For this exercise we calculated the lattice parameter b, band gap and lattice parameter c of 6 crystals of space group Cmmm that contain nitrogen with r2SCAN+rVV10, using VASP 6.6.1, and collected the results in the table.

```
crystal,b (Å),band gap (eV),c (Å)
Sc2AlInN4,8.912,1.3,3.1243
Sc3InN4,9.115,1.1,3.2175
Sc2GaInN4,9.059,1.0,3.1448
Sc3GaN4,8.971,0.9,3.1385
Sc3AlN4,8.834,0.6,3.1123
Sc2InBN4,9.415,0.2,2.9103
```

Of the crystals in the table, Sc2AlInN4 has the largest band gap, 1.3 eV, and Sc2InBN4 has the smallest, 0.2 eV. In most cases, the crystal with the larger lattice parameter c also has the larger band gap. Sc2GaInN4 and Sc2AlInN4 go against this. The lattice parameter c is larger for Sc2GaInN4 (3.1448 Å) than for Sc2AlInN4 (3.1243 Å), whereas the band gap of Sc2GaInN4, 1.0 eV, is smaller than that of Sc2AlInN4, 1.3 eV. The series Sc3AlN4 0.6 eV, Sc3GaN4 0.9 eV, Sc3InN4 1.1 eV changes only one element, taken from successive rows of the same group, and the band gap grows every time. Sc2AlInN4 (3.1243 Å) and Sc3AlN4 (3.1123 Å) are close in lattice parameter c, yet they stand well apart in band gap, at 1.3 eV and 0.6 eV.

Keep in mind that these calculations say nothing about whether every one of these crystals can actually be made. Some are known only from calculations.